# Computed values for antimony-doped crystals that contain tin: density of states near the Fermi level and substitution energy

The following table contains the density of states near the Fermi level and substitution energy of 12 antimony-doped crystals that contain tin. None of the values are measured. They were obtained from calculations with r2SCAN in VASP 6.6.1.

| crystal | crystal structure | defect | DOS within 0.4 eV of the Fermi level (states/eV per atom) | substitution energy (eV) |
|---|---|---|---|---|
| Si4GeSn2C5 | Cm | Sb-doped, cell of 36 atoms | 0.09 | 3.5 |
| Si5Ge2Sn | P3m1 | Sb-doped, cell of 32 atoms | 0.15 | 0.9 |
| TaSn3Se8 | – | Sb-doped, sheet, cell of 24 atoms | 0.16 | 0.1 |
| SiGeSn2 | R3m | Sb-doped, cell of 28 atoms | 0.17 | 0.1 |
| Si2Ge5Sn | P3m1 | Sb-doped, cell of 32 atoms | 0.17 | 0.5 |
| SnC | R-3m | Sb-doped, cell of 28 atoms | 0.19 | 1.2 |
| Sn4As3 | R-3m | Sb-doped, cell of 28 atoms | 0.31 | 0.3 |
| Ag4SnBi | F-43m | Sb-doped, cell of 24 atoms | 0.32 | 0.2 |
| MoSn3S8 | R-3m | Sb-doped, cell of 24 atoms | 0.39 | 0.3 |
| Ge2Sn3 | Cm | Sb-doped, cell of 30 atoms | 0.41 | 0.0 |
| ZrNi4Sn | F-43m | Sb-doped, cell of 24 atoms | 0.77 | 0.1 |
| Zr3Sn | Pm-3n | Sb-doped, cell of 32 atoms | 1.23 | -0.3 |

The substitution energy and the density of states near the Fermi level tend to move in opposite directions: most crystals with a higher substitution energy have a lower density of states near the Fermi level. The comparison of Sb-doped Sn4As3 with Sb-doped TaSn3Se8 runs against this pattern. Although Sb-doped Sn4As3 has a higher substitution energy (0.3 eV versus 0.1 eV), its density of states near the Fermi level of 0.31 states/eV per atom is higher than that of Sb-doped TaSn3Se8 (0.16 states/eV per atom). Likewise, Sb-doped MoSn3S8 has a higher substitution energy than Sb-doped SiGeSn2 (0.3 eV and 0.1 eV, respectively), and yet its density of states near the Fermi level is higher, with 0.39 states/eV per atom compared with 0.17 states/eV per atom. If the table is divided into the 4 crystals that contain silicon and the others, the mean substitution energy of the two groups is 1.2 eV and 0.2 eV respectively.

Each defect is taken to be neutral, and its energy is computed for atoms exchanged with the pure elements.